SevenNet 0.13.0 calculations at the SevenNet-0 level provide the formation energy, elastic constant C33, maximum zone-centre phonon frequency without LO shift and shear modulus listed here for 16 crystals of three elements.

```
crystal    structure  formation energy (eV/atom)  C33 (GPa)  max. phonon at Γ, no LO shift (cm⁻¹)  shear modulus (GPa)
NiAgRu2         P4mm                      0.2442      230.3                                 323.8                41.02
NbSiC2         P-4m2                     -0.0014      196.3                                 689.5                49.91
ZnSiN2         P-6m2                     -0.0695      257.9                                 612.2                49.77
Co3Sn2Te2       R-3m                     -0.1159      142.7                                 310.5                38.88
Fe4Si3Sn          R3                     -0.3084      232.7                                 368.1                45.62
Ta3Al3C5    P6_3/mmc                     -0.3956      289.2                                 767.4                98.11
TiMo2N      P6_3/mmc                     -0.3972      332.3                                 557.9                40.93
Ca2Hg3Sn        R-3m                     -0.3978       34.9                                 105.8                 8.11
EuAlGa3         I4mm                     -0.4328       80.3                                 285.5                10.27
Al5CoNi4      P4/mmm                     -0.6667      204.0                                 312.9                44.77
TaCrN2        P4/mmm                     -0.7122      663.6                                 450.5                52.47
La4BiSb         I4mm                     -0.8338       79.0                                 106.7                14.71
Sc2GeTe4       I-4m2                     -0.8530       83.7                                 174.8                20.18
LuTaSe4        P-4m2                     -0.9765      112.7                                 225.0                18.15
Cd3Br4F2      I4/mmm                     -1.2558       78.5                                 422.6                 7.99
Ba4CaO5       I4/mmm                     -2.5838       87.7                                 432.0                30.37
```

With 663.6 GPa, TaCrN2 has the highest elastic constant C33 listed, while Ca2Hg3Sn has the lowest at 34.9 GPa. The table shows a tendency for a higher elastic constant C33 to go along with a higher shear modulus. TiMo2N and NbSiC2 go against this tendency. The elastic constant C33 of TiMo2N is higher (332.3 GPa against 196.3 GPa), but its shear modulus is lower (40.93 GPa against 49.91 GPa). Averaged over the 3 crystals that contain nitrogen, the elastic constant C33 is 417.9 GPa. For the rest it is 142.5 GPa.